We calculated the minimum direct gaps of 10 crystals of four elements with LDA in GPAW. The table collects the results. The structures had been relaxed with PBE before these calculations. The mean atomic mass follows from the formula and is not a calculated result.

| crystal | structure | minimum direct gap (eV) | mean atomic mass (u) |
|---|---|---|---|
| BaZrAg2Te4 | Cmm2 | 1.5 | 119.34 |
| Ca2ZrTiO6 | I4/m | 2.8 | 31.52 |
| Sr2ZrHfO6 | I4/m | 3.8 | 54.09 |
| K4ZnBiAs | R3m | 0.4 | 72.24 |
| HfZn2GeO6 | R3 | 2.8 | 47.79 |
| La2YScO6 | P3m1 | 3.3 | 50.77 |
| HfZnIn2O6 | R-3 | 2.1 | 56.95 |
| NaSnBr2Cl | P4/mmm | 0.4 | 67.39 |
| RbLiTa2O6 | R3m | 2.6 | 55.03 |
| AlTlSiO4 | P6_3 | 4.1 | 46.21 |

The mean minimum direct gap is 3.1 eV for the 7 crystals that contain oxygen and 0.8 eV for the others. Where the minimum direct gap is larger, the mean atomic mass is mostly lower. Compared with Ca2ZrTiO6, Sr2ZrHfO6 has the larger minimum direct gap (3.8 eV against 2.8 eV), yet its mean atomic mass is higher, at 54.09 u against 31.52 u.